### Density and volume per atom of crystals that contain selenium

This screening covered 9 crystals that contain selenium. Their density and volume per atom were computed with rev-vdW-DF2 in CP2K and are collected in the table. Unlike the other columns, the mean atomic mass comes from the formula alone, not from the calculations.

```json
[
  {"crystal": "ZrPtSe2S2", "structure": "P2/m", "mean atomic mass (u)": 84.7, "density (g/cm³)": 6.332, "volume per atom (Å³)": 22.22},
  {"crystal": "Hg2TeSe", "structure": "P-4m2", "mean atomic mass (u)": 151.9, "density (g/cm³)": 7.460, "volume per atom (Å³)": 33.82},
  {"crystal": "ZrTiSe2S2", "structure": "P3m1", "mean atomic mass (u)": 60.2, "density (g/cm³)": 4.484, "volume per atom (Å³)": 22.29},
  {"crystal": "Nb2TeSeS2", "structure": "R3m", "mean atomic mass (u)": 76.1, "density (g/cm³)": 5.779, "volume per atom (Å³)": 21.86},
  {"crystal": "Hf2TiTe2Se4", "structure": "P3m1", "mean atomic mass (u)": 108.4, "density (g/cm³)": 6.888, "volume per atom (Å³)": 26.14},
  {"crystal": "Zn4SeS3", "structure": "P-43m", "mean atomic mass (u)": 54.6, "density (g/cm³)": 4.350, "volume per atom (Å³)": 20.84},
  {"crystal": "ZrHfSnSe6", "structure": "P3m1", "mean atomic mass (u)": 95.8, "density (g/cm³)": 6.153, "volume per atom (Å³)": 25.86},
  {"crystal": "ZnSe", "structure": "zinc blende", "mean atomic mass (u)": 72.2, "density (g/cm³)": 5.095, "volume per atom (Å³)": 23.53},
  {"crystal": "TeSe3", "structure": "Cmmm", "mean atomic mass (u)": 91.1, "density (g/cm³)": 5.955, "volume per atom (Å³)": 25.41}
]
```

In this set, a higher mean atomic mass generally comes with a larger volume per atom, although the relation is not strict. ZrPtSe2S2 goes against the trend when set beside ZnSe. Its mean atomic mass is higher, 84.7 u against 72.2 u, while its volume per atom is smaller, 22.22 Å³ against 23.53 Å³.